## The minimum optical phonon frequency, elastic constant C44 and Young's modulus of crystals that contain zinc

We calculated the minimum optical phonon frequency, elastic constant C44 and Young's modulus of 15 crystals that contain zinc using r2SCAN as implemented in the unnamed code. The table below collects the values.

| crystal | structure | min. optical phonon at Γ (cm⁻¹) | C44 (GPa) | Young's modulus (GPa) |
|---|---|---|---|---|
| Zn2AgAu | Heusler | 96.6 | 60.3 | 74 |
| ZnCdHgTe3 | P3m1 | 22.6 | 14.3 | 43 |
| ZnCd2Se2S | I-4m2 | 48.4 | 27.8 | 53 |
| Zn3TeS2 | P3m1 | 47.4 | 26.2 | 80 |
| Mg2ZnCdO4 | P4/mmm | 115.0 | 96.0 | 219 |
| ScZnAlO4 | R3m | 112.0 | 67.1 | 199 |
| KZnF3 | cubic perovskite | 131.9 | 36.9 | 103 |
| MgZn3O4 | P3m1 | 74.2 | 41.8 | 120 |
| MgZnHgTe3 | P3m1 | 25.2 | 13.7 | 42 |
| ZnHg4S5 | I-4m2 | 13.7 | 24.7 | 47 |
| ZnBe3SeS3 | R3m | 70.9 | 46.4 | 131 |
| ZnGeP2 | I-42d | 101.6 | 71.2 | 136 |
| ZnGeAs2 | I-42d | 74.7 | 57.0 | 109 |
| MgZn2Se3 | P3m1 | 48.1 | 20.0 | 64 |
| ZnO | wurtzite | 92.2 | 37.9 | 115 |

Crystals with a higher minimum optical phonon frequency mostly had a higher elastic constant C44 as well. Not every pair followed this tendency. KZnF3 had the higher minimum optical phonon frequency (131.9 cm⁻¹ against 96.6 cm⁻¹ for Zn2AgAu), yet its elastic constant C44 was lower: 36.9 GPa against 60.3 GPa.

Among these crystals, KZnF3 had the highest minimum optical phonon frequency, at 131.9 cm⁻¹, and ZnHg4S5 the lowest, at 13.7 cm⁻¹. Averaged over the 3 crystals that contain mercury, the minimum optical phonon frequency came to 20.5 cm⁻¹. For the others it was 84.4 cm⁻¹. The calculations left open whether all of these crystals could be made. A few existed only as predictions on paper.